## Effective electron mass, band gap and mean nearest-neighbour distance, calculated for crystals of space group C2

Using r2SCAN in VASP, the effective electron mass, band gap and mean nearest-neighbour distance were calculated for 17 crystals of space group C2, and the results are tabulated below.

| crystal | electron mass (mₑ) | band gap (eV) | mean nearest-neighbour distance (Å) |
|---|---|---|---|
| Si2GeO6 | 0.52 | 5.43 | 1.6324 |
| TiSiO4 | 2.43 | 4.11 | 1.6947 |
| Ta2AsPO10 | 0.89 | 4.16 | 1.6970 |
| Sc2AlInSi4O14 | 0.93 | 4.58 | 1.7016 |
| LaLuSi2O7 | 0.56 | 5.28 | 1.7472 |
| GeSnO4 | 0.48 | 3.17 | 1.7864 |
| Pb3As2O8 | 1.22 | 3.91 | 1.8667 |
| Hf3Ge3N8 | 0.70 | 2.22 | 1.8861 |
| TaNb3Ga4O16 | 1.11 | 3.63 | 1.9221 |
| Lu2TaNbO8 | 3.26 | 4.07 | 1.9533 |
| Si8Ge7C | 0.28 | 0.60 | 2.2416 |
| Mg3BeGe4P8 | 0.30 | 1.38 | 2.3310 |
| Zn4SiSn3P8 | 0.37 | 1.46 | 2.3579 |
| ZnCdHgS3 | 0.22 | 1.20 | 2.4156 |
| AlAgTeS | 0.21 | 1.55 | 2.4536 |
| Al3GaIn6P10 | 0.16 | 1.66 | 2.4642 |
| Sn4Se7S | 0.28 | 1.75 | 2.5155 |

The largest effective electron mass belongs to Lu2TaNbO8 and the smallest effective electron mass to Al3GaIn6P10. On the whole, the mean nearest-neighbour distance falls as the effective electron mass rises. For Lu2TaNbO8 and Si2GeO6 the order is different: Lu2TaNbO8 has the larger effective electron mass (3.26 mₑ versus 0.52 mₑ), while its mean nearest-neighbour distance (1.9533 Å) is larger than that of Si2GeO6 (1.6324 Å). The 3 crystals that contain tantalum have a mean effective electron mass of 1.75 mₑ, against 0.62 mₑ for the others.